**Crystals of space group Fm-3m: mean nearest-neighbour distance, Drude plasma energy and electron–phonon coupling constant**

For 12 crystals of space group Fm-3m we computed the mean nearest-neighbour distance, Drude plasma energy and electron–phonon coupling constant with r2SCAN in the unnamed plane-wave code, and the results are collected in the table.

| crystal | mean nearest-neighbour distance (Å) | Drude plasma energy (eV) | electron–phonon coupling λ |
|---|---|---|---|
| V3W | 2.622 | 7.9 | 0.86 |
| Nb3Mo | 2.820 | 8.6 | 0.84 |
| Nb3W | 2.824 | 8.6 | 0.79 |
| Ta3W | 2.826 | 8.4 | 0.64 |
| TiMo3 | 2.724 | 7.4 | 0.44 |
| SrMg3 | 3.327 | 4.4 | 0.39 |
| NbMo3 | 2.757 | 7.8 | 0.36 |
| TaMo3 | 2.756 | 7.4 | 0.30 |
| Nb3Ru | 2.785 | 5.9 | 0.30 |
| LaMg3 | 3.248 | 4.1 | 0.28 |
| CaMg3 | 3.232 | 5.0 | 0.28 |
| YMg3 | 3.167 | 4.7 | 0.25 |

In the electron–phonon coupling constant column the two ends are V3W and YMg3: V3W has the largest electron–phonon coupling constant with 0.86, and YMg3 the smallest electron–phonon coupling constant with 0.25. There is a tendency in the table: a higher Drude plasma energy mostly comes with a larger electron–phonon coupling constant. The tendency does not hold for TaMo3 and SrMg3. The Drude plasma energy of TaMo3 is higher, 7.4 eV compared with 4.4 eV, but its electron–phonon coupling constant, 0.30, is smaller than that of SrMg3, 0.39.